In the table, 11 crystals of space group Fm-3m appear with their density and maximum zone-centre phonon frequency without LO shift. Each value was calculated with PBEsol in the unnamed plane-wave code.

```
crystal    density (g/cm³)  max. phonon at Γ, no LO shift (cm⁻¹)
Ba2SiGeO6             6.91                                 677.7
V3W                  10.27                                 287.2
ThC12                 6.62                                 982.1
Ba2CaTeO6             6.10                                 733.3
WMo3                 12.70                                 227.5
CeTl3F6               6.39                                 432.8
Cs2YAgBr6             4.58                                 194.8
Cs2LiSbI6             4.69                                 199.7
Ba2LaTaO6             7.10                                 819.5
Sr2TiGeO6             5.73                                 814.2
Zr3Sn                 7.63                                 184.2
```

Reading down the column, we found the highest density for WMo3 (12.70 g/cm³) and the lowest density for Cs2YAgBr6 (4.58 g/cm³). Knowing the density of a crystal in this set did not tell us much about its maximum zone-centre phonon frequency without LO shift.